Crystals that contain germanium: densities of states near the Fermi level

Using LDA in FLEUR MaX-R8.1, we calculated the densities of states near the Fermi level of 9 crystals that contain germanium, and the results are listed below. Before these calculations, the crystal structures were relaxed with r2SCAN+D3(BJ). Mean atomic mass needs no calculation of the crystal. It is fixed by the formula.

| crystal | structure | DOS within 0.2 eV of the Fermi level (states/eV per atom) | mean atomic mass (u) |
|---|---|---|---|
| GeTeSe | P3m1 | 0.6 | 93.07 |
| Ga2GeTe4 | R-3m | 0.5 | 103.21 |
| GeC | rock salt | 0.4 | 42.32 |
| GeC | WC type | 0.4 | 42.32 |
| GeC | NiAs type | 0.3 | 42.32 |
| GeSnSe4 | P2/m | 0.2 | 84.54 |
| GeSnSe4 | P-3m1 | 0.2 | 84.54 |
| GeSeS | P2/m | 0.2 | 61.22 |
| GeSeS | P2_1/m | 0.1 | 61.22 |

For these crystals, density of states near the Fermi level and mean atomic mass do not follow each other in any clear way. The 5 crystals that contain selenium have a mean density of states near the Fermi level of 0.3 states/eV per atom. The rest average 0.4 states/eV per atom.